Band gaps of crystals that contain hydrogen, calculated values

Using Quantum ESPRESSO 7.5 at the PBE+D2 level, I obtained the band gaps of 9 crystals that contain hydrogen, as listed below. I took the crystal structures from earlier relaxations with PBEsol. The column of mean atomic mass needs no calculation, since the formula determines it.

| crystal | band gap (eV) | mean atomic mass (u) |
|---|---|---|
| LiH2ClO (Cmcm) | 5.688 | 12 |
| Li2HCl (R-3m) | 4.069 | 13 |
| Li4H8BrCl3O4 (Pm) | 5.252 | 14 |
| Li2H4BrClO2 (P2_1/m) | 5.159 | 17 |
| LiH2BrO (Cmcm) | 4.644 | 21 |
| MgZnH2F2 (Cmmm) | 1.072 | 22 |
| SrZnH2F2 (Cmmm) | 0.771 | 32 |
| ZnCdH2F2 (Cmmm) | 0.908 | 36 |
| Sr2H2BrCl (P4mm) | 3.856 | 49 |

I find the largest band gap for LiH2ClO (5.688 eV) and the smallest for SrZnH2F2 (0.771 eV). The band gap and the mean atomic mass tend to move in opposite directions: where the band gap is larger, the mean atomic mass is mostly lower. Not every pair follows this. For Li2H4BrClO2 the band gap is 5.159 eV and for Li2HCl it is 4.069 eV, so Li2H4BrClO2 has the larger band gap, yet the mean atomic mass of Li2H4BrClO2, 17 u, is higher than that of Li2HCl, 13 u. Of the crystals in the table, 3 contain zinc. Their mean band gap is 0.917 eV, against 4.778 eV for the remaining ones.

With PBE+D2, calculated band gaps usually come out smaller than measured values.